**Crystals of three elements: Young's modulus, elastic constant C12 and Debye temperature**

The Young's modulus, elastic constant C12 and Debye temperature given here for 8 crystals of three elements are computed values. They come from PET-OMat-S calculations carried out with UPET 0.3.1.

| crystal | structure | Young's modulus (GPa) | C12 (GPa) | elastic Debye temperature (K) |
|---|---|---|---|---|
| Co3IrSi4 | R3 | 252 | 156 | 490.1 |
| Co2Cu2Ag | R-3m | 135 | 115 | 334.6 |
| NiCu2Ag | R-3m | 127 | 108 | 319.4 |
| TiMnRh2 | Heusler | 112 | 160 | 294.2 |
| NiIr3Si8 | R-3m | 98 | 129 | 286.9 |
| Ni2BiAs | P-6m2 | 77 | 82 | 220.7 |
| Zn2SnS3 | P-3m1 | 74 | 51 | 296.1 |
| AlGa5Sb6 | P31m | 69 | 29 | 247.2 |

The Debye temperature of Co3IrSi4 is the highest in this set, at 490.1 K. At the other end, Ni2BiAs has a Debye temperature of 220.7 K. Sorting by Young's modulus roughly sorts the crystals by Debye temperature as well. Where the Young's modulus is higher, the Debye temperature is usually higher. NiIr3Si8 and Zn2SnS3 run against this trend. NiIr3Si8 has the higher Young's modulus (98 GPa against 74 GPa). Yet its Debye temperature is lower, at 286.9 K against 296.1 K.